**The formation energy and lattice parameter a of crystals of space group P4mm that contain platinum**

For 9 crystals of space group P4mm that contain platinum, the table gives the formation energy and lattice parameter a. The values come from calculations with SevenNet-l3i5, carried out in SevenNet. No calculation enters the mean atomic mass. It is derived from the formula of each crystal.

```
crystal      formation energy (eV/atom)   a (Å)  mean atomic mass (u)
Al3NiCuPt                        −0.625  3.0689                    66
Pd3PtSi4                         −0.493  3.3991                    78
CoNi3Pt2Si6                      −0.467  3.1581                    66
Ni3Pt2MoSi6                      −0.444  3.2329                    69
MnCoPt6                          −0.216  3.9015                   161
Fe2Ni3Pt3                        −0.134  3.8069                   109
MnFeNiPt                         −0.098  2.6572                    91
Fe3NiPtIr                        −0.076  3.1535                   102
MnCoNi3Pt3                       −0.070  3.8106                   109
```

- Crystals with a larger lattice parameter a tend to have a higher mean atomic mass as well.
- CoNi3Pt2Si6 and MnFeNiPt form an exception. The lattice parameter a of CoNi3Pt2Si6 (3.1581 Å) is larger than that of MnFeNiPt (2.6572 Å). Even so, the mean atomic mass of CoNi3Pt2Si6 (66 u) is lower than that of MnFeNiPt (91 u).
- The tendency also fails for Pd3PtSi4 and Fe3NiPtIr. The lattice parameter a is larger for Pd3PtSi4 (3.3991 Å) than for Fe3NiPtIr (3.1535 Å). The mean atomic mass, by contrast, is lower for Pd3PtSi4 (78 u) than for Fe3NiPtIr (102 u).